**Table of distance to the site's neighbours, substitution energy and change in volume per atom for phosphorus-doped crystals**

Here you find 11 phosphorus-doped crystals. For each of them, the distance to the site's neighbours, substitution energy and change in volume per atom were calculated with PET-OMat-S+D3(BJ) in UPET 0.3.1, and the table shows the results.

```
crystal	crystal structure	defect	mean distance to neighbours (Å)	substitution energy (eV)	change in volume (%)
K3SbSe4	R3c	P-doped, cell of 32 atoms	2.4452	2.36	-0.327
Mo2SeS3	P-3m1	P-doped, cell of 36 atoms	2.4307	1.55	-0.287
WSeS	P-6m2	P-doped, cell of 36 atoms	2.4526	1.50	-0.218
W2Mo2TeS7	P3m1	P-doped, cell of 36 atoms	2.4445	1.53	-0.362
GeSnSe3S	P3m1	P-doped, cell of 24 atoms	2.4587	1.40	-1.656
SnSeS	P3m1	P-doped, cell of 24 atoms	2.6149	1.72	-2.491
Si5SnC6	Cm	P-doped, cell of 24 atoms	2.2041	1.47	4.657
TiSnS4	P-3m1	P-doped, −0.8% biaxial strain in the (0001) plane, cell of 24 atoms	2.4543	2.17	-1.060
Sb2TeSeS	P-1	P-doped, cell of 30 atoms	2.6410	1.02	-1.033
ZrHfSeS3	P3m1	P-doped, cell of 24 atoms	2.5703	2.65	-0.556
WMoTeS3	P3m1	P-doped, cell of 24 atoms	2.4603	1.29	-1.208
```

For these crystals, knowing the substitution energy tells you little about the distance to the site's neighbours. With 2.65 eV, the substitution energy of P-doped ZrHfSeS3 is the highest in this table. The substitution energy of P-doped Sb2TeSeS, 1.02 eV, is the lowest.

The defect energies are for neutral defects, with atoms exchanged with the pure elements.